Calculated here with PET-OMAD-S in UPET: bulk modulus and transverse speed of sound of 17 crystals that contain aluminium, one row per crystal.

```
crystal             bulk modulus (GPa)  transverse speed of sound (km/s)
Al2PN (P-4m2)                      123                               4.9
Al2AsP (Cm)                         76                               3.5
Ta6AlSb (Pm-3)                     179                               2.3
Al2PN (Pmn2_1)                     117                               4.4
YSc3Al3N7 (R3m)                    209                               5.7
AlBN2 (R3m)                        249                               6.7
Al2InP3 (I-4m2)                     77                               3.3
AlGa2InSb4 (P-42m)                  48                               2.2
NbAlWC (P6_3mc)                    177                               3.4
TiAlN2 (I-42d)                     194                               4.5
Al3Cu2Ag (P2/m)                    114                               2.7
ScAlGaBP4 (P1)                      78                               3.0
Al3GaO6 (R3)                       231                               5.4
Al3Ga2InAs4P2 (P1)                  68                               2.9
TaNbAl10 (R-3)                     103                               4.2
Al2SbP (P-4m2)                      65                               3.1
TiAlC2 (R-3m)                      255                               5.0
```

Range of bulk modulus: from 48 GPa for AlGa2InSb4 up to 255 GPa for TiAlC2. Sorting by bulk modulus roughly sorts by transverse speed of sound as well, with a higher bulk modulus usually meaning a higher transverse speed of sound. Not every pair follows the tendency. The bulk modulus of Ta6AlSb is higher than that of Al2AsP (179 GPa versus 76 GPa), while its transverse speed of sound of 2.3 km/s is lower than the 3.5 km/s of Al2AsP. Those that contain indium, 3 in number, average a bulk modulus of 64 GPa. For the other crystals the mean is 155 GPa.

Calculations of this type leave open whether all these crystals can be made, and a number of them exist only on paper.